We calculated the density of states near the Fermi level and Fermi velocity of 6 crystals that contain tantalum with r2SCAN+D3(BJ), using GPAW, and list them in the following table. The mean atomic mass is not a calculated result but follows from the chemical formula.

```
crystal,structure,DOS within 0.2 eV of the Fermi level (states/eV per atom),mean atomic mass (u),mean Fermi velocity (×10⁵ m/s)
TaTeS,R3m,0.9,113.5,2.19
TaS2,R3m,0.8,81.7,2.67
TaSeS,R3m,0.8,97.3,2.71
TaSe2,R3m,0.8,113.0,2.76
TaSe2,R-3m,0.5,113.0,5.03
TaS2,R-3m,0.5,81.7,5.26
```

Across the table, a higher density of states near the Fermi level generally occurs with a lower Fermi velocity. Of all entries, TaS2 (R-3m) has the highest Fermi velocity, at 5.26 ×10⁵ m/s, and TaTeS the lowest Fermi velocity, at 2.19 ×10⁵ m/s.